Using UPET and PET-OMat-S, we obtained the minimum optical phonon frequency and maximum zone-centre phonon frequency without LO shift of 19 crystals of three elements, listed in the table that follows. We include the mean atomic mass for reference. It is obtained from the formula, not computed.

```json
[
  {"crystal": "WSO6", "structure": "P6/mmm", "mean atomic mass (u)": 38.99, "min. optical phonon at Γ (cm⁻¹)": -556.11, "max. phonon at Γ, no LO shift (cm⁻¹)": 1080.3},
  {"crystal": "CoHSe2", "structure": "Cmcm", "mean atomic mass (u)": 54.47, "min. optical phonon at Γ (cm⁻¹)": -557.12, "max. phonon at Γ, no LO shift (cm⁻¹)": 990.3},
  {"crystal": "HfMoO4", "structure": "P2_1", "mean atomic mass (u)": 56.41, "min. optical phonon at Γ (cm⁻¹)": 100.71, "max. phonon at Γ, no LO shift (cm⁻¹)": 733.8},
  {"crystal": "Al3InN4", "structure": "P-43m", "mean atomic mass (u)": 31.47, "min. optical phonon at Γ (cm⁻¹)": 194.74, "max. phonon at Γ, no LO shift (cm⁻¹)": 676.5},
  {"crystal": "Nb2GeC", "structure": "P6_3/mmc", "mean atomic mass (u)": 67.61, "min. optical phonon at Γ (cm⁻¹)": 91.46, "max. phonon at Γ, no LO shift (cm⁻¹)": 598.2},
  {"crystal": "CsCr2O6", "structure": "Fd-3m", "mean atomic mass (u)": 36.99, "min. optical phonon at Γ (cm⁻¹)": -415.42, "max. phonon at Γ, no LO shift (cm⁻¹)": 520.2},
  {"crystal": "V4Si7Ge", "structure": "C2", "mean atomic mass (u)": 39.42, "min. optical phonon at Γ (cm⁻¹)": 132.64, "max. phonon at Γ, no LO shift (cm⁻¹)": 459.9},
  {"crystal": "Mg4As2S", "structure": "P-6m2", "mean atomic mass (u)": 39.87, "min. optical phonon at Γ (cm⁻¹)": 37.14, "max. phonon at Γ, no LO shift (cm⁻¹)": 429.6},
  {"crystal": "AlAgTe2", "structure": "Pm", "mean atomic mass (u)": 97.51, "min. optical phonon at Γ (cm⁻¹)": 14.88, "max. phonon at Γ, no LO shift (cm⁻¹)": 331.5},
  {"crystal": "TiAl2Pt", "structure": "P4/mmm", "mean atomic mass (u)": 74.23, "min. optical phonon at Γ (cm⁻¹)": 117.57, "max. phonon at Γ, no LO shift (cm⁻¹)": 304.7},
  {"crystal": "Mn3CoNi8", "structure": "Pmmm", "mean atomic mass (u)": 57.77, "min. optical phonon at Γ (cm⁻¹)": 113.17, "max. phonon at Γ, no LO shift (cm⁻¹)": 285.8},
  {"crystal": "CoPd5Ge3", "structure": "Amm2", "mean atomic mass (u)": 89.88, "min. optical phonon at Γ (cm⁻¹)": 56.51, "max. phonon at Γ, no LO shift (cm⁻¹)": 259.7},
  {"crystal": "ZrW2Mo", "structure": "P2/m", "mean atomic mass (u)": 138.71, "min. optical phonon at Γ (cm⁻¹)": 131.72, "max. phonon at Γ, no LO shift (cm⁻¹)": 250.7},
  {"crystal": "NiAuSn2", "structure": "P3m1", "mean atomic mass (u)": 123.27, "min. optical phonon at Γ (cm⁻¹)": 38.39, "max. phonon at Γ, no LO shift (cm⁻¹)": 250.6},
  {"crystal": "Fe2PdPt", "structure": "P4/mmm", "mean atomic mass (u)": 103.30, "min. optical phonon at Γ (cm⁻¹)": 85.89, "max. phonon at Γ, no LO shift (cm⁻¹)": 245.4},
  {"crystal": "ZrHfCu2", "structure": "Pmma", "mean atomic mass (u)": 99.20, "min. optical phonon at Γ (cm⁻¹)": 55.67, "max. phonon at Γ, no LO shift (cm⁻¹)": 224.8},
  {"crystal": "Zn3CdSe4", "structure": "P3m1", "mean atomic mass (u)": 78.05, "min. optical phonon at Γ (cm⁻¹)": 35.38, "max. phonon at Γ, no LO shift (cm⁻¹)": 223.8},
  {"crystal": "LaMgAg2", "structure": "Heusler", "mean atomic mass (u)": 94.74, "min. optical phonon at Γ (cm⁻¹)": 57.96, "max. phonon at Γ, no LO shift (cm⁻¹)": 162.3},
  {"crystal": "RbGa6Au4", "structure": "P-6m2", "mean atomic mass (u)": 117.43, "min. optical phonon at Γ (cm⁻¹)": 44.11, "max. phonon at Γ, no LO shift (cm⁻¹)": 158.0}
]
```

The minimum optical phonon frequency ranges from -557.12 cm⁻¹ for CoHSe2 to 194.74 cm⁻¹ for Al3InN4. Comparing the maximum zone-centre phonon frequency without LO shift with the minimum optical phonon frequency, no clear trend emerges across these crystals. Where the table shows a negative phonon frequency, that frequency is in fact imaginary, and the structure is not stable in the form computed here.